Calculated density, Young's modulus and Debye temperature for crystals that contain sulfur

This entry lists 10 crystals that contain sulfur together with their density, Young's modulus and Debye temperature, which I obtained from PET-OMAD-S calculations in UPET 0.3.1. The mean atomic mass is determined by the formula and is not a computed result.

```
crystal      structure  density (g/cm³)  Young's modulus (GPa)  elastic Debye temperature (K)  mean atomic mass (u)
Ca2ZrSnS6       P2_1/c            3.711                   78.9                          341.4                 48.25
GaCuSeS            P-4            5.122                   82.1                          304.0                 61.08
Zn4TeSeS2           Pm            4.998                   71.7                          277.6                 66.53
CaPbS2          P4/mmm            5.333                   79.2                          277.0                 77.85
Al2Ga2Se5S          Cm            4.782                   61.5                          265.5                 62.03
ZnCdSeS            R3m            5.098                   58.7                          242.6                 72.21
ZnHgSiSe2S2        P-4            5.419                   52.0                          227.4                 73.73
CdCuS2            C2/m            5.361                   47.1                          227.2                 60.02
CdPb3Se3S          R3m            7.973                   55.7                          182.4                125.37
CdHg2SeS2       Cmc2_1            6.936                   39.5                          162.5                109.45
```

Crystals with a higher Young's modulus mostly have a higher Debye temperature as well, though not without exceptions. An exception I find is GaCuSeS, whose Young's modulus (82.1 GPa) is higher than that of Ca2ZrSnS6 (78.9 GPa) while its Debye temperature (304.0 K) is lower than that of Ca2ZrSnS6 (341.4 K).